Band gap on the k-point mesh and maximum atomic spin moment across crystals of space group Pmmn that contain oxygen

Here are the band gap on the k-point mesh and maximum atomic spin moment of 7 crystals of space group Pmmn that contain oxygen, as obtained from r2SCAN calculations with VASP. These runs start from structures that had already been relaxed with PBE+U. Gaps under 0.1 eV are given as zero.

```
crystal	gap on the k-point mesh (eV)	max. spin moment of an atom (μB)
NaNbV2O8	1.32	0.00
CaCo2O3	1.22	2.54
Na3Cr4O8	0.00	2.75
Sr4VCoO8	0.00	2.55
LiNb2VO8	2.40	0.00
LaVNi2O7	0.44	1.78
SrCaNi4O8	0.00	1.12
```

The band gap on the k-point mesh and the maximum atomic spin moment tend to move in opposite directions in this table. CaCo2O3 has a larger band gap on the k-point mesh than SrCaNi4O8 (1.22 eV vs. 0.00 eV), yet the maximum atomic spin moment of CaCo2O3 is larger: 2.54 μB vs. 1.12 μB.